# Calculated values of formation energy, mean nearest-neighbour distance and density for crystals of space group C222

For 6 crystals of space group C222, the table gives the formation energy, mean nearest-neighbour distance and density as we calculate them with PBEsol, using VASP 6.6.1. We take the mean atomic mass from the formula, not from the calculations.

```
crystal     formation energy (eV/atom)  mean atomic mass (u)  mean nearest-neighbour distance (Å)  density (g/cm³)
CdNiPb8                         0.0531                182.87                               2.8123            10.94
AuPdBi8                        -0.0540                197.52                               2.9163            11.60
In3As2P                        -0.1937                 87.55                               2.5861             5.33
Nb2CrSi6                       -0.5406                 45.15                               2.5012             5.53
Hf3VSi4Ge4                     -0.4950                 82.44                               2.6037             8.72
AgPdSn8                        -0.1598                116.40                               2.7922             7.98
```

Crystals with a higher formation energy mostly have a higher mean atomic mass as well. CdNiPb8 and AuPdBi8 go against this tendency. The formation energy of CdNiPb8 is higher (0.0531 eV/atom against -0.0540 eV/atom), yet its mean atomic mass is lower (182.87 u against 197.52 u). The formation energy is highest for CdNiPb8, at 0.0531 eV/atom, and lowest for Nb2CrSi6, at -0.5406 eV/atom.